# Calculated elastic constant C12, lattice parameter a, formation energy and elastic constant C44 of crystals with the Heusler structure that contain silicon

The values in the table are not measured but calculated: elastic constant C12, lattice parameter a, formation energy and elastic constant C44 for 7 crystals with the Heusler structure that contain silicon, obtained with MACE-MPA-0 in MACE.

```
crystal  C12 (GPa)  a (Å)  formation energy (eV/atom)  C44 (GPa)
MnCo2Si        157  5.606                      -0.450      159.2
FeCo2Si        211  5.615                      -0.352      151.7
MnW2Si         220  6.031                       0.091       38.4
FeNi2Si        187  5.679                      -0.244       91.2
VMn2Si         166  5.684                      -0.554      109.9
V2MnSi         171  5.767                      -0.276       35.5
MnMo2Si        201  5.986                      -0.149       72.0
```

The highest elastic constant C44 in the table is that of MnCo2Si, at 159.2 GPa. At the other end stands V2MnSi, with 35.5 GPa. On the whole, the elastic constant C44 decreases as the lattice parameter a increases. Not every pair follows this. Although MnW2Si has a larger lattice parameter a than V2MnSi (6.031 Å against 5.767 Å), its elastic constant C44 is higher (38.4 GPa against 35.5 GPa).